Computed lattice parameter a and elastic constant C44 for crystals with the Heusler structure

For 11 crystals with the Heusler structure, the table gives the lattice parameter a and elastic constant C44 as MACE-MPA-0 calculations in MACE yield them.

| crystal | a (Å) | C44 (GPa) |
|---|---|---|
| CsNa2Sb | 8.08 | 2.67 |
| TmInAg2 | 6.95 | 45.06 |
| InAg2Au | 6.72 | 37.83 |
| TbZn2Ga | 6.64 | 2.59 |
| Zn2AgAu | 6.36 | 45.76 |
| Zn2AuPd | 6.25 | 59.84 |
| MgNi2Sn | 6.17 | 77.43 |
| TiZn2Co | 5.99 | 105.71 |
| Al2CuRh | 5.97 | 93.25 |
| AlFe2W | 5.84 | 138.36 |
| ZnCo2As | 5.79 | 40.58 |

TbZn2Ga has the lowest elastic constant C44 of the set and AlFe2W the highest, with 2.59 GPa and 138.36 GPa. As a rule, the crystals with the higher elastic constant C44 show the smaller lattice parameter a. MgNi2Sn and ZnCo2As run against this trend: MgNi2Sn has the higher elastic constant C44 (77.43 GPa against 40.58 GPa), yet its lattice parameter a is larger, 6.17 Å against 5.79 Å.